This table covers 11 point defects in crystals that contain gallium. It shows change in volume per atom and substitution energy. These were computed with r2SCAN, using the unnamed code.

| crystal | crystal structure | defect | change in volume (%) | substitution energy (eV) |
|---|---|---|---|---|
| Y2Ga8Cu | P4/mmm | Ge-doped, cell of 33 atoms | 0.2 | 0.22 |
| AlGa2In2Sb5 | R3m | Cd-doped, cell of 40 atoms | 0.5 | 0.66 |
| ScAlGa2O6 | R3 | Ge-doped, cell of 40 atoms | 2.2 | 6.39 |
| InGaZnO4 | R3m | Na-doped, cell of 49 atoms | 0.1 | 4.39 |
| AlGa2SbAs2 | P3m1 | Cd-doped, cell of 24 atoms | 1.3 | 0.93 |
| La2GaIn | P4/mmm | Zn-doped, cell of 32 atoms | 0.0 | 0.47 |
| GaIn | CsCl type | Zn-doped, cell of 32 atoms | -0.5 | 0.02 |
| Ga4SnSb2Se | I-42m | Bi-doped, cell of 40 atoms | 0.5 | 0.49 |
| AlGa5N6 | P3m1 | Cd-doped, cell of 48 atoms | 1.5 | 4.11 |
| Ga2SbAs | R3m | Ge-doped, cell of 28 atoms | -0.2 | 0.97 |
| GaAlP2 | R3m | N-doped, cell of 28 atoms | -4.5 | 0.10 |

Sort the crystals by change in volume per atom. The substitution energy then mostly rises along the list. So a larger change in volume per atom tends to go with a higher substitution energy. The tendency does not hold for Ge-doped Y2Ga8Cu and Ge-doped Ga2SbAs. The change in volume per atom is 0.2 % for Ge-doped Y2Ga8Cu and -0.2 % for Ge-doped Ga2SbAs. The substitution energy is 0.22 eV for Ge-doped Y2Ga8Cu and 0.97 eV for Ge-doped Ga2SbAs, so lower for Ge-doped Y2Ga8Cu. Cd-doped AlGa2SbAs2 versus Na-doped InGaZnO4 is likewise an exception. Change in volume per atom: 1.3 % for Cd-doped AlGa2SbAs2, 0.1 % for Na-doped InGaZnO4. So Cd-doped AlGa2SbAs2 has the larger change in volume per atom. Substitution energy: 0.93 eV for Cd-doped AlGa2SbAs2, 4.39 eV for Na-doped InGaZnO4. So its substitution energy is lower. The largest change in volume per atom in the table belongs to Ge-doped ScAlGa2O6. The smallest belongs to N-doped GaAlP2.

Two conventions apply. The defects are neutral, and atoms are exchanged with the pure elements.